Calculated density of states near the Fermi level and defect formation energy for point defects in crystals that contain palladium

Here you will find 13 point defects in crystals that contain palladium, each with its density of states near the Fermi level and defect formation energy as calculated in VASP 6.6.1 at the PBEsol level.

```
crystal      crystal structure                                                             defect  DOS within 0.4 eV of the Fermi level (states/eV per atom)  defect formation energy (eV)
FeNiPd2                   P2/m  Ni-on-Pd antisite (next to 2 Fe, 4 Ni and 6 Pd), cell of 32 atoms                                                      1.038                         0.099
Co5Pd                       Cm                         Co vacancy (site 4 of 5), cell of 35 atoms                                                      0.992                         2.166
ZnPd6Pb                 P4/mmm                         Pd vacancy (site 2 of 2), cell of 31 atoms                                                      0.789                         1.168
CaPd2              cubic Laves                                       Pd vacancy, cell of 23 atoms                                                      0.493                         1.891
TiPd2MoSi4              P4/mmm                                       Ti vacancy, cell of 31 atoms                                                      0.462                         2.098
PdPtTe4                   P2/m                                  Pt interstitial, cell of 25 atoms                                                      0.449                         0.252
SrPd2AsP                  I4mm                                        P vacancy, cell of 24 atoms                                                      0.434                         1.887
BaPd2As2                P4/mmm                                       Pd vacancy, cell of 29 atoms                                                      0.414                         0.922
NiPdSiGe                    Pm                  Ge-on-Pd antisite (site 1 of 2), cell of 32 atoms                                                      0.331                         2.756
AlPd                 CsCl type                                Pd-on-Al antisite, cell of 32 atoms                                                      0.322                         2.464
NiPdSi4                   R-3m                        Si vacancy (10-fold site), cell of 23 atoms                                                      0.289                         0.693
NiPd2PtSi4                  Pm                  Pd-on-Pt antisite (site 1 of 2), cell of 32 atoms                                                      0.280                         0.283
PdPt3Si2Ge2                 Pm         Ge vacancy (next to 1 Pd, 5 Pt and 2 Si), cell of 31 atoms                                                      0.252                         1.113
```

Sorting the crystals by density of states near the Fermi level does not bring any clear order into the defect formation energy. The highest density of states near the Fermi level belongs to the Ni-on-Pd antisite in FeNiPd2, and the lowest to the Ge vacancy in PdPt3Si2Ge2.

Defect energies are given for neutral defects, with atoms exchanged with the pure elements.